Here we list formation energies for 8 crystals of space group Imma. The calculations used PBEsol and were run in GPAW. Unlike the other values, the mean atomic mass does not come from the calculations. It is fixed by the formula.

```
crystal,formation energy (eV/atom),mean atomic mass (u)
Pb2SeS,-0.54,131.4
TaNbC2,-0.66,74.5
BaZrPb2O7,-1.90,68.6
MoSnS4,-0.49,57.1
BaZrSn2O7,-2.37,52.5
SnO2,-1.46,50.2
BaZrGe2O7,-2.34,44.2
BaZrSi2O7,-2.76,36.1
```

The formation energy is highest for MoSnS4 and lowest for BaZrSi2O7. The values are -0.49 eV/atom and -2.76 eV/atom. Crystals with a higher formation energy mostly have a higher mean atomic mass as well. There are exceptions. The trend does not hold for MoSnS4 and TaNbC2. Formation energy: -0.49 eV/atom for MoSnS4, -0.66 eV/atom for TaNbC2. Mean atomic mass: 57.1 u for MoSnS4, 74.5 u for TaNbC2. So MoSnS4 has the higher formation energy, but its mean atomic mass is lower. 5 crystals in the table contain oxygen. Their mean formation energy is -2.17 eV/atom, against -0.56 eV/atom for the rest. The calculations cannot tell whether each crystal can be made. Some of them are known only from calculations.